# Comparing bulk modulus, band gap, effective hole mass and effective electron mass in crystals that contain zinc

Here we look at 6 crystals that contain zinc. For each one, the table gives the bulk modulus, band gap, effective hole mass and effective electron mass, calculated with HSE06 using VASP.

| crystal | bulk modulus (GPa) | band gap (eV) | hole mass (mₑ) | electron mass (mₑ) |
|---|---|---|---|---|
| MgZnS2 (P3m1) | 68.10 | 3.646 | 0.536 | 0.2 |
| ZnS (wurtzite) | 73.06 | 3.359 | 0.440 | 0.2 |
| ZnO (wurtzite) | 144.75 | 2.473 | 0.721 | 0.2 |
| CsZnP (P-6m2) | 35.88 | 1.463 | 0.268 | 0.2 |
| CsZnSb (P-6m2) | 25.36 | 1.064 | 0.153 | 0.1 |
| CsZnAs (P-6m2) | 34.82 | 1.052 | 0.201 | 0.1 |

The crystal with the highest bulk modulus is ZnO (144.75 GPa), and the one with the lowest bulk modulus is CsZnSb (25.36 GPa). As a rule, crystals with a higher bulk modulus also have a larger effective hole mass, though the rule does not hold in every case. One exception is given by ZnS and MgZnS2, with values of bulk modulus of 73.06 GPa and 68.10 GPa and values of effective hole mass of 0.440 mₑ and 0.536 mₑ. Here the crystal with the higher bulk modulus, ZnS, has the smaller effective hole mass.